**Table of volume per atom and density for crystals of space group P6_3mc**

Below you find the volume per atom and density for 8 crystals of space group P6_3mc. The numbers are calculated values. We used r2SCAN+rVV10 in VASP. The mean atomic mass is not a calculated result. It follows from the formula.

```
crystal,mean atomic mass (u),volume per atom (Å³),density (g/cm³)
HfS2,81,22.52,5.96
WTeS,114,21.45,8.86
VGaC2,36,11.89,5.05
PbTe,167,37.10,7.49
PtSeS,102,20.59,8.23
TaGaC2,69,13.27,8.59
GeSe,76,23.66,5.32
NbGaC2,47,13.43,5.77
```

- In most cases a larger volume per atom goes with a higher mean atomic mass.
- Take GeSe and WTeS. The volume per atom of GeSe is larger, 23.66 Å³ against 21.45 Å³. But its mean atomic mass is lower, 76 u against 114 u.
- Among the crystals that contain carbon, 3 in all, the mean volume per atom is 12.86 Å³. Among the others it is 25.06 Å³.
- Here is a group series: VGaC2 11.89 Å³, NbGaC2 13.43 Å³, TaGaC2 13.27 Å³. Only one element is swapped, each time for the next one down. The volume per atom shows no steady trend.
- PbTe has the largest volume per atom in the table, at 37.10 Å³. VGaC2 has the smallest volume per atom, at 11.89 Å³.